I ran MACE-MPA-0+D3(BJ) calculations in MACE 0.3.16 for 9 crystals of space group R-3c, and the table collects the resulting mean nearest-neighbour distance and density. The mean atomic mass column comes from the chemical formula alone, not from the calculations.

```
crystal  mean atomic mass (u)  mean nearest-neighbour distance (Å)  density (g/cm³)
GdAlO3                     46                                 1.97             7.49
LaAlO3                     43                                 2.02             6.49
Lu2S3                      89                                 2.62             6.45
Ga2O3                      37                                 1.94             6.36
LaAlSe3                    81                                 2.61             5.77
YAlO3                      33                                 1.96             5.35
InF3                       43                                 2.10             4.64
ScAlO3                     24                                 1.91             4.22
Al2O3                      20                                 1.86             3.95
```

At the top end of the mean nearest-neighbour distance column sits Lu2S3 with 2.62 Å. At the bottom end sits Al2O3 with 1.86 Å. In most cases, a crystal whose mean nearest-neighbour distance is larger also has a mean atomic mass that is higher. An example that does not fit is InF3 against GdAlO3: 2.10 Å against 1.97 Å in mean nearest-neighbour distance, but 43 u against 46 u in mean atomic mass, so the mean atomic mass of InF3 is lower. The series ScAlO3 1.91 Å, YAlO3 1.96 Å, LaAlO3 2.02 Å changes one element down a group, and the mean nearest-neighbour distance increases each time.